Crystals of space group P3m1: calculated density and volume per atom

For 10 crystals of space group P3m1, the density and volume per atom given in the table were obtained from PBE calculations performed with the unnamed plane-wave code. The mean atomic mass given in the table follows from the composition alone and does not depend on the calculations.

```
crystal   density (g/cm³)  volume per atom (Å³)  mean atomic mass (u)
BeTe2                 5.0                 29.42                 88.07
Al3InSb4              4.5                 31.62                 85.35
NbAs                  6.8                 20.39                 83.91
Ga3BSb2               5.9                 21.90                 77.25
KBr                   2.2                 44.52                 59.50
BeCd2S3               4.2                 22.00                 55.00
Sn2H3Br               2.8                 31.50                 53.39
MgZn2S3               3.3                 21.12                 41.87
Al3B2Sb               4.2                 14.72                 37.39
B3N2                  1.8                 11.02                 12.09
```

In general, a higher density goes along with a higher mean atomic mass in this set. This trend does not hold for every pair, however. Of Al3B2Sb and KBr, Al3B2Sb has the higher density (4.2 g/cm³ against 2.2 g/cm³), yet its mean atomic mass (37.39 u) is lower than that of KBr (59.50 u). The lower density of KBr compared with Al3B2Sb, despite its heavier atoms, follows from its larger volume per atom, which is 44.52 Å³ for KBr and 14.72 Å³ for Al3B2Sb.